The table below lists the minimum direct gaps of 18 crystals of four elements, calculated with r2SCAN0 in VASP. The crystal structures were relaxed beforehand with another method, HSE06. Mean atomic masses were taken from the formulas, not from the calculations.

<table>
<tr><th>crystal</th><th>structure</th><th>mean atomic mass (u)</th><th>minimum direct gap (eV)</th></tr>
<tr><td>LuYAl2O6</td><td>P4/mmm</td><td>41.38</td><td>5.915</td></tr>
<tr><td>LaLuAl2O6</td><td>P4/mmm</td><td>46.38</td><td>6.051</td></tr>
<tr><td>Ba2ZrTiO6</td><td>P4mm</td><td>50.97</td><td>5.123</td></tr>
<tr><td>BaCaSnO4</td><td>Cmc2_1</td><td>51.44</td><td>5.655</td></tr>
<tr><td>Li2AlGaSe4</td><td>I-4</td><td>53.31</td><td>4.574</td></tr>
<tr><td>LuAl2BiO6</td><td>P4/mmm</td><td>53.39</td><td>5.697</td></tr>
<tr><td>Cu2ZnSnS4</td><td>I-4</td><td>54.93</td><td>2.354</td></tr>
<tr><td>BaSrSnO4</td><td>Cmc2_1</td><td>58.24</td><td>5.704</td></tr>
<tr><td>Ba2HfTiO6</td><td>P4mm</td><td>59.70</td><td>5.210</td></tr>
<tr><td>ZnAg2SnS4</td><td>I-42m</td><td>66.01</td><td>2.313</td></tr>
<tr><td>InB4Sb4P</td><td>I-4</td><td>67.61</td><td>2.530</td></tr>
<tr><td>Al4HgAs4Se</td><td>R3m</td><td>68.72</td><td>2.813</td></tr>
<tr><td>Al4InSb4P</td><td>I-4</td><td>74.08</td><td>2.882</td></tr>
<tr><td>BaSnPbO4</td><td>Cmc2_1</td><td>75.32</td><td>5.407</td></tr>
<tr><td>Zn3Cd2Se4S</td><td>R3m</td><td>76.89</td><td>2.800</td></tr>
<tr><td>Ga4InSb4P</td><td>I-4</td><td>91.17</td><td>1.626</td></tr>
<tr><td>CdCu2SiTe4</td><td>Ama2</td><td>97.25</td><td>2.070</td></tr>
<tr><td>AlGaAu2Se4</td><td>I-4</td><td>100.82</td><td>1.560</td></tr>
</table>

Where the minimum direct gap is larger, the mean atomic mass is usually lower. Cu2ZnSnS4 and BaSnPbO4 break the rule: BaSnPbO4 has a larger minimum direct gap (5.407 eV against 2.354 eV) and still a higher mean atomic mass (75.32 u against 54.93 u). Averaged over the 8 crystals that contain oxygen, the minimum direct gap is 5.595 eV. The remaining crystals average 2.552 eV. Start with the extremes: the minimum direct gap is largest for LaLuAl2O6, at 6.051 eV, and smallest for AlGaAu2Se4, at 1.560 eV.